Listed here are 14 crystals of space group I4/m that contain nitrogen with their lattice parameter c and volume per atom. These are calculated values, obtained with MACE-MPA-0 in MACE, not measurements.

| crystal | c (Å) | volume per atom (Å³) |
|---|---|---|
| Sc5PN4 | 4.75 | 12.9 |
| YSc4N5 | 4.62 | 12.2 |
| Zr5CN4 | 4.62 | 12.4 |
| Zr4HfN5 | 4.59 | 12.1 |
| ZrHf4N5 | 4.55 | 11.8 |
| Sc4InN5 | 4.55 | 11.7 |
| Hf5CN4 | 4.54 | 11.8 |
| ScHf4N5 | 4.52 | 11.6 |
| Hf4CrN5 | 4.49 | 11.2 |
| ZrW4N5 | 4.34 | 11.0 |
| ZrTi4N5 | 4.34 | 10.2 |
| HfTi4N5 | 4.32 | 10.1 |
| VW4N5 | 4.26 | 10.1 |
| Ti5CN4 | 4.25 | 9.6 |

The volume per atom and the lattice parameter c tend to go together here. Where the volume per atom is larger, the lattice parameter c is mostly larger as well. One exception is Hf5CN4. Its volume per atom is larger than that of Sc4InN5 (11.8 Å³ against 11.7 Å³), yet its lattice parameter c is smaller (4.54 Å against 4.55 Å). Consider Ti5CN4 9.6 Å³, Zr5CN4 12.4 Å³, Hf5CN4 11.8 Å³. One element moves down its group while the rest stay the same, yet the volume per atom goes up at some steps and down at others. Among these crystals the volume per atom is largest for Sc5PN4 and smallest for Ti5CN4, with values of 12.9 Å³ and 9.6 Å³.